### Point defects in crystals that contain silicon and their maximum gap near the Fermi level, change in volume per atom and distance to the site's neighbours

Listed here are 16 point defects in crystals that contain silicon with their maximum gap near the Fermi level, change in volume per atom and distance to the site's neighbours. The values come from calculations with PBEsol, run in the unnamed code.

\begin{tabular}{lrrrrr}
\hline
crystal & crystal structure & defect & max. gap near the Fermi level (eV) & change in volume (\%) & mean distance to neighbours (Å) \\
\hline
Ag2SiTe3 & Cmc2\_1 & Au-doped, cell of 36 atoms & 0.4 & -0.20 & 2.7122 \\
CdSiAs2 & I-42d & Hg-doped, cell of 40 atoms & 0.5 & 0.08 & 2.6284 \\
Ca3SiO & Imma & 25\% S & 0.5 & 8.76 & 2.6163 \\
Zn2Si2As3P & C2 & Ga-doped, cell of 48 atoms & 1.0 & 0.35 & 2.4037 \\
MgSiN2 & Pna2\_1 & 12.5\% Se & 1.9 & 11.87 & 2.3799 \\
CdSiP2 & I-42d & Zn-doped, cell of 32 atoms & 1.3 & 0.62 & 2.3317 \\
Si5PbN8 & R-3m & O-doped, cell of 28 atoms & 0.5 & 13.69 & 2.1528 \\
SiC & P6\_3mc & 3.12\% P & 1.0 & 1.81 & 2.1472 \\
ZnSiO3 & R-3 & In-doped, cell of 40 atoms & 3.2 & 3.66 & 2.1059 \\
SiGeSnN4 & Pm & In-doped, cell of 28 atoms & 1.6 & -0.21 & 2.0629 \\
ZnSi2SnO7 & C2 & Sb-doped, cell of 33 atoms & 1.9 & 3.68 & 1.9956 \\
SrSiO3 & C2/c & Sb-doped, cell of 30 atoms & 2.0 & 2.38 & 1.9709 \\
SiGeO4 & C2 & Al-doped, cell of 36 atoms & 3.8 & 2.76 & 1.7387 \\
Mg2SiO4 & P-3m1 & 6.25\% N & 3.0 & 0.89 & 1.7378 \\
SiO2 & Ibam & Ge-doped, cell of 54 atoms & 5.3 & 1.04 & 1.7297 \\
ThHfSi2O8 & I-4m2 & F-doped, cell of 36 atoms & 4.3 & 0.85 & 1.6210 \\
\hline
\end{tabular}

The maximum gap near the Fermi level gives little guide to the change in volume per atom here. Averaged over the 3 crystals that contain nitrogen, the change in volume per atom is 8.45 %, against 2.05 % for the rest.